**Crystals of four elements: density of states near the Fermi level and degree of spin polarisation near the Fermi level**

SIESTA 5.4.2 calculations with LDA provided the density of states near the Fermi level and degree of spin polarisation near the Fermi level of the 8 crystals of four elements in the table. The structures used here had been relaxed previously with a separate method, PBE.

\begin{tabular}{lrrr}
\hline
crystal & structure & DOS within 0.2 eV of the Fermi level (states/eV per atom) & degree of spin polarisation (\%) \\
\hline
MnFe2Ni3Pd2 & Pmm2 & 0.97 & 64.5 \\
HfFeCo3Ni3 & P4mm & 0.93 & 52.2 \\
Sc3FeBC3 & Cm & 0.54 & 14.1 \\
Fe2NiNO & I4mm & 0.89 & 54.2 \\
Mn2GaAg4Si & R-3m & 0.34 & 14.4 \\
NbRuPb2O6 & P4/mmm & 0.37 & 22.4 \\
MnCo2RuPb2 & P-3m1 & 0.58 & 33.1 \\
CoAgPdPt & Pmmm & 1.59 & 74.5 \\
\hline
\end{tabular}

The density of states near the Fermi level ranges from 0.34 states/eV per atom for Mn2GaAg4Si to 1.59 states/eV per atom for CoAgPdPt. The table shows a tendency for the degree of spin polarisation near the Fermi level to rise with the density of states near the Fermi level. Although HfFeCo3Ni3 has a higher density of states near the Fermi level than Fe2NiNO (0.93 states/eV per atom and 0.89 states/eV per atom), its degree of spin polarisation near the Fermi level of 52.2 % is lower than the 54.2 % of Fe2NiNO. The 3 crystals in the table that contain cobalt differ in mean density of states near the Fermi level from the others: 1.03 states/eV per atom compared with 0.62 states/eV per atom.